**Results for crystals of space group F-43m: maximum zone-centre phonon frequency without LO shift, density and minimum optical phonon frequency**

For 13 crystals of space group F-43m, the maximum zone-centre phonon frequency without LO shift, density and minimum optical phonon frequency were calculated with PBEsol, using VASP 6.6.1, and the results are collected in the table.

| crystal | max. phonon at Γ, no LO shift (cm⁻¹) | density (g/cm³) | min. optical phonon at Γ (cm⁻¹) |
|---|---|---|---|
| ZnTeO4 | 884.3 | 2.71 | -118 |
| CsRbNaYCl6 | 289.8 | 3.02 | -38 |
| BaMgFeH6 | 1695.5 | 3.93 | 52 |
| SrMgAgN | 186.4 | 5.23 | -193 |
| BaCdFeH6 | 1702.9 | 5.42 | 33 |
| KGaIn2 | 169.2 | 5.47 | 61 |
| Li2InPd | 381.9 | 6.22 | 144 |
| SrTaSbO6 | 929.6 | 6.61 | -83 |
| Li2GaIr | 446.2 | 8.84 | 175 |
| GaCu2Ag | 190.6 | 9.32 | 130 |
| InCu4Ag | 319.2 | 9.51 | 86 |
| NbAlCuPt | 258.1 | 10.61 | 110 |
| MnNiPtGe | 220.2 | 11.90 | 68 |

No crystal here exceeds MnNiPtGe in density, which reaches 11.90 g/cm³, and none falls below ZnTeO4, which comes to 2.71 g/cm³. Crystals with a higher density tend to have a higher minimum optical phonon frequency as well. The density of MnNiPtGe is higher than that of Li2InPd, 11.90 g/cm³ compared with 6.22 g/cm³, and still its minimum optical phonon frequency is lower: 68 cm⁻¹ for MnNiPtGe, 144 cm⁻¹ for Li2InPd. A mean density of 9.81 g/cm³ is found for the 3 crystals that contain copper, compared with 5.94 g/cm³ for all others. Some entries in the phonon table may be negative. These denote imaginary frequencies, and their presence shows that the structure, as set up here, is not stable.